Films with (110) faces that contain phosphorus: calculated mean nearest-neighbour distance, band gap, electron affinity and surface energy

The table lists the mean nearest-neighbour distance, band gap, electron affinity and surface energy of 9 films with (110) faces that contain phosphorus, calculated with PBE in the unnamed plane-wave code.

\begin{tabular}{lrrrrrr}
\hline
crystal & crystal structure & film & mean nearest-neighbour distance (Å) & band gap (eV) & electron affinity (eV) & surface energy (J/m²) \\
\hline
Cu2P2O7(110) & C2/m & 5.2 Å & 1.62 & 0.3 & 6.69 & 0.3 \\
InP(110) & zinc blende & 4.2 Å & 2.51 & 1.8 & 3.58 & 0.5 \\
In2AsP(110) & I-42d & 8.6 Å & 2.58 & 1.0 & 4.08 & 0.5 \\
MgSiP2(110) & I-42d & 4.1 Å & 2.24 & 1.4 & 4.22 & 0.7 \\
ZnGeP2(110) & I-42d & 7.8 Å & 2.32 & 0.7 & 4.61 & 0.7 \\
GaP(110) & zinc blende & 11.7 Å & 2.36 & 1.2 & 4.12 & 0.8 \\
AlP(110) & zinc blende & 7.8 Å & 2.35 & 1.5 & 4.32 & 0.9 \\
AlB2P3(110) & Cmc2\_1 & 5.2 Å & 1.99 & 0.9 & 4.55 & 1.1 \\
BP(110) & zinc blende & 20.9 Å & 1.95 & 0.4 & 5.12 & 2.0 \\
\hline
\end{tabular}

- Crystals with a larger electron affinity mostly have a smaller band gap, though not without exception.
- AlP(110) has a larger electron affinity than In2AsP(110) (4.32 eV against 4.08 eV), yet its band gap is larger: 1.5 eV against 1.0 eV.
- The band gap ranges from 0.3 eV for Cu2P2O7(110) to 1.8 eV for InP(110).